## Calculated density and formation energy of crystals that contain phosphorus

I computed the density and formation energy of 11 crystals that contain phosphorus at the PET-MAD-S 1.6 level with UPET, and the table below summarizes the values. Note on the mean atomic mass: it follows from the formula and does not depend on the calculations.

```
crystal     structure  mean atomic mass (u)  density (g/cm³)  formation energy (eV/atom)
Ag3PSe4        Pmn2_1                 83.81             5.72                      −0.174
Zn3SbP           Pmm2                 69.77             5.53                      −0.091
B3Sb2P          I-4m2                 51.15             5.42                       0.159
GaIn4As3P2       Imm2                 81.57             5.17                      −0.379
In3AsP2        C222_1                 80.22             5.01                      −0.375
InCuSn2P4         I-4                 67.46             4.78                      −0.184
Ga2B3P2N3          Cm                 27.58             4.45                      −0.407
AlGaIn4P6        P3m1                 61.82             4.29                      −0.423
AlGa3SbP5         R3m                 51.28             3.85                      −0.329
MgInP2C2         Pmm2                 37.52             3.65                       0.364
Al4PN3             Pm                 22.62             3.00                      −1.161
```

The mean atomic mass and the density mostly rise together in this table: a higher mean atomic mass usually goes with a higher density. For InCuSn2P4 and B3Sb2P, the trend is reversed: InCuSn2P4 has the higher mean atomic mass of the two (67.46 u and 51.15 u), but the density of InCuSn2P4 (4.78 g/cm³) is lower than that of B3Sb2P (5.42 g/cm³).

The lower density of InCuSn2P4 compared with B3Sb2P comes from its volume per atom, 23.443 Å³ against 15.678 Å³. This outweighs the heavier atoms of InCuSn2P4. Although their mean atomic masses are almost equal, at 51.15 u for B3Sb2P and 51.28 u for AlGa3SbP5, the density differs clearly: 5.42 g/cm³ against 3.85 g/cm³.